### Calculated bulk modulus, maximum zone-centre phonon frequency without LO shift, mean nearest-neighbour distance and density for crystals of space group R3m that contain carbon

This entry collects bulk modulus, maximum zone-centre phonon frequency without LO shift, mean nearest-neighbour distance and density for 10 crystals of space group R3m that contain carbon. None of the values is measured: I calculated all of them in MACE with MACE-MPA-0.

```
crystal    bulk modulus (GPa)  max. phonon at Γ, no LO shift (cm⁻¹)  mean nearest-neighbour distance (Å)  density (g/cm³)
ZnSnTeC                    57                                443.73                                2.227            6.229
TiVSiC                    168                                521.37                                2.199            4.650
TaNbSiC                   176                                552.77                                2.324            9.136
Si3GeC                     93                                604.91                                2.120            3.358
Si9C                       88                                627.00                                2.234            2.373
ZrVC2                     181                                635.23                                1.968            4.982
Sc2Hf3C4N                 216                                642.23                                2.291            9.089
Zr3Ta4C7                  329                                677.19                                2.265           10.762
ZrHfAl4C5                 194                                697.83                                2.093            5.471
Si6PbC7                   208                                842.23                                1.930            4.671
```

The bulk modulus ranges from 57 GPa for ZnSnTeC to 329 GPa for Zr3Ta4C7. I see a general tendency for the maximum zone-centre phonon frequency without LO shift to be higher in crystals whose bulk modulus is higher.

Compare TiVSiC and Si9C. Although the bulk modulus of TiVSiC (168 GPa) is higher than that of Si9C (88 GPa), the maximum zone-centre phonon frequency without LO shift of TiVSiC (521.37 cm⁻¹) is lower than that of Si9C (627.00 cm⁻¹). A mean bulk modulus of 235 GPa for the 3 crystals that contain zirconium stands against a mean of 144 GPa for all others. Whether all of these crystals can actually be made is not something such calculations reveal, and some exist only on paper.